# The elastic constant C44, elastic constant C13, elastic constant C33 and volume per atom of crystals of two elements

This table covers 6 crystals of two elements. The elastic constant C44, elastic constant C13, elastic constant C33 and volume per atom shown for each were computed with vdW-DF-cx, and the runs were done in SIESTA.

```
crystal  structure  C44 (GPa)  C13 (GPa)  C33 (GPa)  volume per atom (Å³)
InP       wurtzite      24.35      33.85        124                 26.20
MgSe      wurtzite      13.89      33.35         66                 27.05
SnS2          R-3m      12.31      14.35         33                 23.25
GaS           R-3m      12.18      10.59         40                 21.97
InSe           R3m      10.39      15.14         35                 29.78
MgCl2    CdI2 type       6.36       6.05         21                 22.57
```

On the whole, a higher elastic constant C13 goes with a larger volume per atom, but not in every case. Compare InP and InSe. The elastic constant C13 is higher for InP (33.85 GPa against 15.14 GPa), but the volume per atom of InP is smaller (26.20 Å³ against 29.78 Å³), contrary to the trend.